Below are 19 chlorine-doped crystals. The change in volume per atom, distance to the site's neighbours and substitution energy in the table come from PBE+D3(BJ) calculations run in VASP.

```
crystal    crystal structure                                                                 defect  change in volume (%)  mean distance to neighbours (Å)  substitution energy (eV)
HfSeS                  P-6m2                                             Cl-doped, cell of 24 atoms                −0.577                             2.66                      −1.1
Sb2Te2Se                C2/m                                             Cl-doped, cell of 30 atoms                −0.257                             3.16                      −0.4
Sb4Se3S3                  Pm                                             Cl-doped, cell of 40 atoms                 0.332                             2.87                       0.0
ZrSeS                  P-6m2                                             Cl-doped, cell of 24 atoms                −0.591                             2.68                      −1.1
HfTeSe                  P3m1                                             Cl-doped, cell of 27 atoms                −0.337                             2.68                      −0.3
Sb2Se3                  Pnma                                             Cl-doped, cell of 40 atoms                 0.296                             2.91                      −0.3
SbSI                    Pnma                                             Cl-doped, cell of 24 atoms                 1.150                             2.85                       0.5
HgO                   P3_221  Cl-doped, −0.75% biaxial strain in the (0001) plane, cell of 24 atoms                 1.999                             2.53                       0.7
PtO2               CdI2 type                                             Cl-doped, cell of 27 atoms                 6.456                             2.36                       1.8
TiIN                    Pmmn                                             Cl-doped, cell of 24 atoms                −1.352                             2.49                      −0.8
Ga4Te2SeS               P3m1                                             Cl-doped, cell of 32 atoms                 1.327                             2.69                       0.6
Se                    P3_221                                             Cl-doped, cell of 27 atoms                −0.697                             2.84                       0.3
MoSeS                   C2/m                                             Cl-doped, cell of 24 atoms                −0.088                             2.49                       1.3
MoS2                P6_3/mmc   Cl-doped, +1.5% biaxial strain in the (0001) plane, cell of 24 atoms                 0.056                             2.52                       1.2
BiSe                   P-3m1                                             Cl-doped, cell of 36 atoms                 0.607                             2.96                      −0.1
Mo2Se3S                P-6m2                                             Cl-doped, cell of 36 atoms                 0.545                             2.53                       1.3
ZrHf3Se8               P-3m1                                             Cl-doped, cell of 36 atoms                −0.537                             2.69                      −0.5
Sb2TeSe2                 R3m     Cl-doped, +2% biaxial strain in the (0001) plane, cell of 35 atoms                −0.331                             2.94                      −0.3
TiSeS                   P3m1                                             Cl-doped, cell of 27 atoms                 0.132                             2.53                      −0.9
```

Cl-doped TiIN sits at the low end with a change in volume per atom of −1.352 %, and Cl-doped PtO2 at the high end with 6.456 %. There is a tendency for the substitution energy to be higher where the change in volume per atom is larger. An exception to this is Cl-doped TiSeS compared with Cl-doped Se. Its change in volume per atom is larger (0.132 % against −0.697 %), and still its substitution energy (−0.9 eV) is lower than that of Cl-doped Se (0.3 eV). Split the table into the 14 crystals that contain selenium and the others: the mean change in volume per atom is −0.013 % for the first group and 1.662 % for the second.

These are neutral defects, and the energies assume exchange of atoms with the pure elements.